The table below lists the electron affinity, surface energy and minimum direct gap of 7 films with (100) faces, all of which were calculated with PBE+D3 in SIESTA.

| crystal | crystal structure | film | electron affinity (eV) | surface energy (J/m²) | minimum direct gap (eV) |
|---|---|---|---|---|---|
| NaZnP(100) | P4/nmm | 8.0 Å | 2.571 | 0.92 | 0.8 |
| AgP2(100) | P2_1/c | 11.3 Å | 2.720 | 0.65 | 1.1 |
| AlGa4As4P(100) | I-4m2 | 8.0 Å | 3.826 | 0.84 | 1.3 |
| MgPbO2(100) | P4/nmm | 6.4 Å | 3.348 | 1.05 | 1.4 |
| LaSbO4(100) | Pbcn | 8.1 Å | 4.314 | 1.35 | 2.1 |
| CaHgF4(100) | Cmmm | 10.9 Å | 5.634 | 0.57 | 2.2 |
| SiGeO4(100) | Cmmm | 6.1 Å | 5.336 | 1.25 | 2.7 |

As the electron affinity becomes larger, the minimum direct gap generally becomes larger as well, though a few crystals may depart from this pattern. The comparison between AlGa4As4P(100) and MgPbO2(100) runs the other way. Although the electron affinity of AlGa4As4P(100) is larger, at 3.826 eV against 3.348 eV, its minimum direct gap is smaller, at 1.3 eV against 1.4 eV.